# Mean nearest-neighbour distance, density and band gap of crystals of two elements

This table contains 8 crystals of two elements. Their mean nearest-neighbour distance, density and band gap were not taken from experiment but calculated with revPBE+D3(BJ) in Quantum ESPRESSO 7.5.

```
crystal    structure  mean nearest-neighbour distance (Å)  density (g/cm³)  band gap (eV)
SiO2          P3_121                               1.6200              2.7          6.167
CaS        rock salt                               2.8049              2.7          2.354
AlN         wurtzite                               1.8820              3.3          4.361
MgTe     zinc blende                               2.7575              3.9          2.754
BaZn       CsCl type                               3.4917              5.1          0.000
CuBr       rock salt                               2.6330              6.5          0.177
AgBr       rock salt                               2.8570              6.7          0.790
HgTe     zinc blende                               2.8278              7.8          0.000
```

- Crystals with a larger band gap tend to have a smaller mean nearest-neighbour distance.
- One deviation is found for CaS and CuBr. The band gap is 2.354 eV for CaS and 0.177 eV for CuBr, while the mean nearest-neighbour distance is 2.8049 Å and 2.6330 Å, so the mean nearest-neighbour distance of CaS is larger despite its larger band gap.
- The mean nearest-neighbour distance ranges from 1.6200 Å for SiO2 to 3.4917 Å for BaZn.